I calculated the distance to the site's neighbours and density of states near the Fermi level of 14 point defects in crystals that contain germanium with PBE, using CP2K 2026.2, and collect the results in the table below.

```
crystal,crystal structure,defect,mean distance to neighbours (Å),DOS within 0.4 eV of the Fermi level (states/eV per atom)
Si2Ge7Sn,R3m,25% Ga,2.5074,0.1
Ge5Sn3,Pm,8.33% Ga,2.5227,0.1
Si2Ge3Pb,Cm,12.5% Al,2.4994,0.1
SnGeSiC,P3m1,25% B,1.9781,0.1
Ca2CdGe,Fmmm,12.5% Hf,3.3401,0.5
WSiGe,Pmmn,25% Zr,2.7743,0.3
Si8Ge7C,Amm2,14.3% Sb,2.5889,0.2
TiNbGe2,Amm2,25% Ag,2.9297,0.7
W3MoSi6Ge2,Imm2,8.33% Zn,2.6730,0.2
NiPt3SiGe3,Pm,16.7% Pd,2.7426,0.3
Hf4Co7Ge6,Im-3m,12.5% Zr,2.8122,0.5
Si2Ge3Sn,P3m1,8.33% Sb,2.7351,0.2
Si5Ge6Pb,P3m1,20% Ga,2.5063,0.2
Si2GeC,Pmn2_1,12.5% P,2.3042,0.1
```

I observe a general tendency for the distance to the site's neighbours to be larger in crystals whose density of states near the Fermi level is higher, with some exceptions. I find a departure from this tendency in Si5Ge6Pb with 20% Ga and Ge5Sn3 with 8.33% Ga. The density of states near the Fermi level is 0.2 states/eV per atom for Si5Ge6Pb with 20% Ga and 0.1 states/eV per atom for Ge5Sn3 with 8.33% Ga, so it is higher for Si5Ge6Pb with 20% Ga, yet the distance to the site's neighbours of Si5Ge6Pb with 20% Ga, 2.5063 Å, is smaller than the 2.5227 Å of Ge5Sn3 with 8.33% Ga. At 3.3401 Å, the distance to the site's neighbours of Ca2CdGe with 12.5% Hf is the largest in the table. The smallest distance to the site's neighbours, 1.9781 Å, belongs to SnGeSiC with 25% B.